Density of states near the Fermi level and work function for single layers

The table holds calculated density of states near the Fermi level and work function. It covers 9 single layers. The method is rev-vdW-DF2, and the program is CP2K 2026.2. Geometries were taken from a PBE+D3(BJ) relaxation done beforehand.

```
crystal	DOS within 0.2 eV of the Fermi level (states/eV per atom)	work function (eV)
NbS2	0.86	6.2
NbWSe4	0.60	5.5
ZrHf2TaSe8	0.31	5.2
AlPd4RuI2	0.78	4.7
ZrHfTe2Se2	0.20	4.9
ReMoSe4	0.42	4.4
Ta2PdS6	0.15	5.7
ZrHfTaSe6	0.40	5.1
NbIN	0.55	3.8
```

Knowing the density of states near the Fermi level of a crystal here says little about its work function. The density of states near the Fermi level ranges from 0.15 states/eV per atom for Ta2PdS6 to 0.86 states/eV per atom for NbS2.